# Point defects in crystals that contain sulfur, computed maximum shift of a host atom, defect formation energy and outward shift of the neighbours

The table lists the maximum shift of a host atom, defect formation energy and outward shift of the neighbours of 6 point defects in crystals that contain sulfur, calculated with vdW-DF-C09 in SIESTA.

```
crystal	crystal structure	defect	max. shift of a host atom (Å)	defect formation energy (eV)	mean outward shift of neighbours (Å)
ZrTiS4	P-3m1	Zr vacancy, cell of 23 atoms	0.0	8.752	0.0
PtSnS4	Imma	S-on-Pt antisite, cell of 24 atoms	0.1	1.962	0.1
Sb2S3	R-3m	S vacancy (3-fold site), cell of 34 atoms	0.1	1.723	-0.1
TiCrS4	Cmmm	Ti vacancy, cell of 23 atoms	0.2	6.032	0.0
WMo3Se2S6	Cm	Mo vacancy (site 1 of 3), cell of 23 atoms	0.5	5.814	0.0
Sr2Pb2SO3	Fmm2	S vacancy, cell of 31 atoms	0.6	3.315	-0.2
```

No trend links the outward shift of the neighbours to the defect formation energy among the listed crystals. The highest defect formation energy belongs to the Zr vacancy in ZrTiS4, at 8.752 eV. The lowest defect formation energy belongs to the S vacancy in Sb2S3, at 1.723 eV.